## Table: maximum atomic spin moment and substitution energy of phosphorus-doped crystals that contain oxygen

Below are maximum atomic spin moment and substitution energy of 6 phosphorus-doped crystals that contain oxygen. All values come from PBEsol calculations run in the unnamed plane-wave code.

```
crystal   crystal structure                     defect  max. spin moment of an atom (μB)  substitution energy (eV)
TaAlO4                 C2/m  P-doped, cell of 36 atoms                              0.35                     8.455
Y2TaNbO8                 C2  P-doped, cell of 24 atoms                              0.34                     7.455
Ca2Ga2O5               Ima2  P-doped, cell of 36 atoms                              0.33                     6.742
AlAgO2                 R-3m  P-doped, cell of 52 atoms                              0.31                     6.718
YCuO2                  R-3m  P-doped, cell of 52 atoms                              0.23                     5.897
WPbO4                I4_1/a  P-doped, cell of 24 atoms                              0.28                     5.628
```

As a rule, though not without exceptions, a crystal with a larger maximum atomic spin moment also has a higher substitution energy. Not every pair follows this. For P-doped WPbO4 the maximum atomic spin moment is 0.28 μB, for P-doped YCuO2 it is 0.23 μB, yet the substitution energy of P-doped WPbO4, at 5.628 eV, is lower than the 5.897 eV of P-doped YCuO2. The maximum atomic spin moment spans 0.23 μB (P-doped YCuO2) to 0.35 μB (P-doped TaAlO4). Defects are neutral, and their energies are for atoms exchanged with the pure elements.